Notes on work function and net spin moment per atom of films with (100) faces

The table below lists the work function and net spin moment per atom of 8 films with (100) faces, which I calculated with AM05 in SIESTA. Structure relaxation was done earlier, with PBEsol.

\begin{tabular}{lrrrr}
\hline
crystal & crystal structure & film & work function (eV) & net moment per atom (μB) \\
\hline
LaFeGe3(100) & I4mm & 6.5 Å & 3.719 & 0.3 \\
LaMnSi(100) & P4/nmm & 8.0 Å & 2.468 & 0.3 \\
Ta2FeO6(100) & P4\_2/mnm & 7.2 Å & 4.890 & 0.4 \\
NbCrO4(100) & I-4m2 & 5.8 Å & 4.393 & 0.5 \\
NbMnO4(100) & I-4m2 & 7.8 Å & 5.215 & 0.7 \\
CoCu(100) & C2/m & 8.1 Å & 4.783 & 0.8 \\
Ba2Mn2Se2OF2(100) & I4/mmm & 6.4 Å & 2.268 & 0.9 \\
RbMnTe2(100) & I-4m2 & 6.5 Å & 3.523 & 1.0 \\
\hline
\end{tabular}

There is no clear tendency linking work function and net spin moment per atom among these entries.